### Sheets that contain sulfur: band gap and layer spacing

Here we have 12 sheets that contain sulfur, and for each one the band gap and layer spacing were calculated with PBE+D3, using CP2K 2026.2.

| crystal | form | band gap (eV) | layer spacing (Å) |
|---|---|---|---|
| SnSeS | 3 layers | 0.725 | 6.049 |
| Sb4Te3Se2S | 2 layers | 0.391 | 9.887 |
| Al2CuS4 | parallel, S over Cu | 0.000 | 11.910 |
| Bi2S3 | 2 layers | 0.703 | 9.157 |
| Bi2Se2S | 2 layers | 0.543 | 9.505 |
| Sb2S3 | 3 layers | 0.451 | 9.239 |
| InBi2SbS6 | 2 layers | 1.008 | 8.892 |
| In2SeS | 2 layers | 1.099 | 8.048 |
| Bi2S2O | 2 layers | 0.713 | 14.036 |
| Cd2SbPS6 | 2 layers | 1.106 | 6.657 |
| Sn2Se3S | 2 layers | 0.686 | 6.068 |
| SnS2 | 3 layers | 1.320 | 5.811 |

Of all the crystals here, the band gap is largest for SnS2 (1.320 eV) and smallest for Al2CuS4 (0.000 eV). On the whole, the larger the band gap, the smaller the layer spacing, as a rule rather than without fail. The tendency does not hold for every pair. Bi2S2O has the larger band gap (0.713 eV against 0.451 eV for Sb2S3), yet its layer spacing of 14.036 Å is larger than that of Sb2S3, at 9.239 Å. For Bi2S3 and Bi2S2O the band gap barely differs (0.703 eV, 0.713 eV), whereas the layer spacing clearly does (9.157 Å, 14.036 Å).